Table contents: formation energy, Young's modulus and mean nearest-neighbour distance of 9 crystals of space group Pmmm, from PET-OMat-S calculations performed with UPET.

| crystal | formation energy (eV/atom) | Young's modulus (GPa) | mean nearest-neighbour distance (Å) |
|---|---|---|---|
| TaCoRhIr | -0.50 | 402.04 | 2.7010 |
| AlNiAgPt | -0.38 | 164.27 | 2.6577 |
| Na2In3Sn3 | -0.12 | 36.65 | 3.3409 |
| Sc4AlInRu2 | -0.56 | 131.67 | 2.8422 |
| Fe7Co | 0.09 | 136.91 | 2.4583 |
| FePd2Pt | -0.10 | 192.89 | 2.6563 |
| Mn7Co | -0.01 | 185.58 | 2.4949 |
| Sc4AlInOs2 | -0.51 | 137.31 | 2.8453 |
| Nb2CoNi | -0.09 | 110.10 | 2.7024 |

Among the listed crystals, formation energy is highest for Fe7Co (0.09 eV/atom) and lowest for Sc4AlInRu2 (-0.56 eV/atom). The data show a general trend of formation energy falling with increasing mean nearest-neighbour distance. For Na2In3Sn3 and TaCoRhIr the trend does not hold: Na2In3Sn3 has the larger mean nearest-neighbour distance (3.3409 Å, 2.7010 Å for TaCoRhIr), and its formation energy of -0.12 eV/atom is higher than the -0.50 eV/atom of TaCoRhIr. The tendency is also broken by Nb2CoNi relative to AlNiAgPt: mean nearest-neighbour distance of 2.7024 Å against 2.6577 Å, but formation energy of -0.09 eV/atom against -0.38 eV/atom, so the formation energy of Nb2CoNi is higher despite its larger mean nearest-neighbour distance. The 3 crystals that contain aluminium have a mean formation energy of -0.48 eV/atom, against -0.12 eV/atom for the remainder.